# Exercise: density and volume per atom of crystals that contain arsenic

This exercise uses calculated data for 12 crystals that contain arsenic. The table gives density and volume per atom, obtained with PBE in VASP 6.6.1. The mean atomic masses require no calculation. They are taken from the formulas.

```
crystal	mean atomic mass (u)	density (g/cm³)	volume per atom (Å³)
AlIn2As2P (P6/mmm)	72.91	3.2	37.77
NaAs3H4 (R-3m)	31.47	3.7	14.12
Al3BAs4 (P3m1)	48.93	3.8	21.20
B4AsN3 (Pmm2)	20.02	4.3	7.70
B3As2N (Imm2)	32.71	4.9	10.98
Ga3SbAs2 (I-4m2)	80.13	5.1	25.89
Y2AsN (P4/mmm)	66.69	5.5	20.09
CsAs3 (Fm-3m)	89.42	5.6	26.49
ScAs3 (Cu3Au type)	67.43	5.8	19.22
GaAs3 (Pm-3n)	73.62	6.2	19.70
Pb2As (antifluorite)	163.11	8.4	32.11
TaAs (P6_3/mmc)	127.94	9.7	21.97
```

Of all the crystals, AlIn2As2P has the largest volume per atom, with 37.77 Å³. At the other end stands B4AsN3, with 7.70 Å³. Compare any two crystals in the table. In most cases, the one with the larger volume per atom also has the higher mean atomic mass.

An example against the trend is AlIn2As2P compared with TaAs. With 37.77 Å³ against 21.97 Å³, AlIn2As2P has the larger volume per atom. Its mean atomic mass, however, is lower: 72.91 u against 127.94 u. Consider only the 3 crystals that contain nitrogen. Their mean volume per atom comes to 12.92 Å³. The remaining crystals give a mean of 24.27 Å³.

We expect the densities to be slightly low. The reason is that PBE usually gives volumes slightly larger than measured.